**Point defects in crystals that contain hafnium, density of states near the Fermi level, change in volume per atom and distance to the site's neighbours**

Calculated with PBE in Quantum ESPRESSO, the density of states near the Fermi level, change in volume per atom and distance to the site's neighbours of 7 point defects in crystals that contain hafnium are listed here.

| crystal | crystal structure | defect | DOS within 0.4 eV of the Fermi level (states/eV per atom) | change in volume (%) | mean distance to neighbours (Å) |
|---|---|---|---|---|---|
| HfTiSi4 | P2/c | Nb-doped, cell of 24 atoms | 0.29 | 0.298 | 2.738 |
| Hf2Au | I4/mmm | 25% Nb | 0.82 | -3.002 | 3.062 |
| HfRh3 | Cu3Au type | Mo-doped, cell of 32 atoms | 0.83 | -0.926 | 2.729 |
| HfWN2 | P-6m2 | 25% Nb | 0.17 | 0.596 | 2.198 |
| Hf2InC | P6_3/mmc | 25% Sn, +1.5% biaxial strain in the (0001) plane | 0.28 | -0.701 | 3.231 |
| Hf4N3 | I4/mmm | 25% Bi | 0.52 | 11.677 | 2.570 |
| Hf5Al2C3 | R-3m | 16.7% B | 0.36 | 1.251 | 2.350 |

Distance to the site's neighbours and change in volume per atom tend to move in opposite directions in this table. An exception is Hf4N3 with 25% Bi. Its distance to the site's neighbours, 2.570 Å, is larger than that of HfWN2 with 25% Nb, 2.198 Å, but its change in volume per atom, 11.677 %, is larger than the 0.596 % of HfWN2 with 25% Nb. The largest change in volume per atom is that of Hf4N3 with 25% Bi, at 11.677 %, and the smallest is that of Hf2Au with 25% Nb, at -3.002 %.